### Crystals of four elements: calculated minimum direct gap, effective hole mass, Debye temperature and effective electron mass

Using the unnamed code with r2SCAN, the minimum direct gap, effective hole mass, Debye temperature and effective electron mass were calculated for 11 crystals of four elements, and the table below presents them side by side.

```json
[
  {"crystal": "Zn2GaPN4", "structure": "I-4", "minimum direct gap (eV)": 3.4, "hole mass (mₑ)": 1.009, "elastic Debye temperature (K)": 666, "electron mass (mₑ)": 0.295},
  {"crystal": "Si2GeSn3N8", "structure": "Cm", "minimum direct gap (eV)": 1.6, "hole mass (mₑ)": 0.707, "elastic Debye temperature (K)": 645, "electron mass (mₑ)": 0.250},
  {"crystal": "LiScRhSb", "structure": "F-43m", "minimum direct gap (eV)": 1.3, "hole mass (mₑ)": 0.329, "elastic Debye temperature (K)": 384, "electron mass (mₑ)": 0.480},
  {"crystal": "LiYRhSb", "structure": "F-43m", "minimum direct gap (eV)": 1.2, "hole mass (mₑ)": 0.262, "elastic Debye temperature (K)": 342, "electron mass (mₑ)": 0.371},
  {"crystal": "AlInAsP", "structure": "P3m1", "minimum direct gap (eV)": 1.3, "hole mass (mₑ)": 0.237, "elastic Debye temperature (K)": 340, "electron mass (mₑ)": 0.125},
  {"crystal": "LiLuRhSb", "structure": "F-43m", "minimum direct gap (eV)": 1.1, "hole mass (mₑ)": 0.235, "elastic Debye temperature (K)": 310, "electron mass (mₑ)": 0.325},
  {"crystal": "AlIn2AsP2", "structure": "Cm", "minimum direct gap (eV)": 1.4, "hole mass (mₑ)": 0.221, "elastic Debye temperature (K)": 331, "electron mass (mₑ)": 0.105},
  {"crystal": "Ga6SbAsP4", "structure": "C222", "minimum direct gap (eV)": 1.2, "hole mass (mₑ)": 0.181, "elastic Debye temperature (K)": 389, "electron mass (mₑ)": 0.136},
  {"crystal": "GaIn2AsP2", "structure": "Cm", "minimum direct gap (eV)": 0.8, "hole mass (mₑ)": 0.148, "elastic Debye temperature (K)": 317, "electron mass (mₑ)": 0.066},
  {"crystal": "AlInSbAs", "structure": "P3m1", "minimum direct gap (eV)": 0.3, "hole mass (mₑ)": 0.135, "elastic Debye temperature (K)": 268, "electron mass (mₑ)": 0.055},
  {"crystal": "In6SbAsP4", "structure": "C222", "minimum direct gap (eV)": 0.5, "hole mass (mₑ)": 0.104, "elastic Debye temperature (K)": 270, "electron mass (mₑ)": 0.041}
]
```

The two ends of the table in Debye temperature are Zn2GaPN4, with 666 K, and AlInSbAs, with 268 K, the former having the highest Debye temperature and the latter the lowest Debye temperature. Crystals with a higher Debye temperature tend to have a larger minimum direct gap as well, although this is a tendency rather than a strict rule. Compare Ga6SbAsP4 with AlIn2AsP2: Ga6SbAsP4 has the higher Debye temperature, 389 K against 331 K, while its minimum direct gap of 1.2 eV is smaller than the 1.4 eV of AlIn2AsP2. If we separate out the 5 crystals that contain indium, their mean Debye temperature is 305 K, while the others average 456 K.